The values in this table are formation energy and volume per atom for 15 crystals that contain tin, calculated in UPET at the PET-MAD-S 1.6 level.

| crystal | formation energy (eV/atom) | volume per atom (Å³) |
|---|---|---|
| Cs4SnPI3 (P-6m2) | -1.197 | 57.2 |
| CsSnPbI5 (Fmmm) | -1.084 | 42.8 |
| HfSnS4 (P-4m2) | -0.908 | 21.8 |
| Ca2Sn (P6_3/mmc) | -0.753 | 29.9 |
| Sn2Pb3SeS4 (R3m) | -0.586 | 26.5 |
| Cs2SnAs2 (Ibam) | -0.583 | 40.7 |
| ZnCu2SnSe3S (P1) | -0.507 | 22.3 |
| Zr3Sn (Pm-3n) | -0.426 | 22.4 |
| SnH5CI3N2 (Amm2) | -0.417 | 21.4 |
| AuPd2Sn2 (P3m1) | -0.353 | 19.6 |
| Si4Ge3Sn (P3m1) | 0.069 | 22.7 |
| Si6GeSn (P3m1) | 0.096 | 22.1 |
| Cu2AgSn (P3m1) | 0.131 | 15.8 |
| SiSn2C (P-4m2) | 0.644 | 21.2 |
| Sn2C (antifluorite) | 1.494 | 20.2 |

At the top end of the formation energy column sits Sn2C with 1.494 eV/atom. At the bottom end sits Cs4SnPI3 with -1.197 eV/atom. On the whole, the formation energy goes down as the volume per atom goes up: where the volume per atom is larger, the formation energy is usually lower. An example that does not fit is Si4Ge3Sn against HfSnS4: 22.7 Å³ against 21.8 Å³ in volume per atom, but 0.069 eV/atom against -0.908 eV/atom in formation energy, so the formation energy of Si4Ge3Sn is higher. A similar case is Si6GeSn against SnH5CI3N2. The volume per atom of Si6GeSn is larger (22.1 Å³ versus 21.4 Å³), but its formation energy of 0.096 eV/atom is higher than the -0.417 eV/atom of SnH5CI3N2. Among the crystals, 3 contain carbon. Their average formation energy is 0.574 eV/atom, against -0.508 eV/atom for the rest of the table.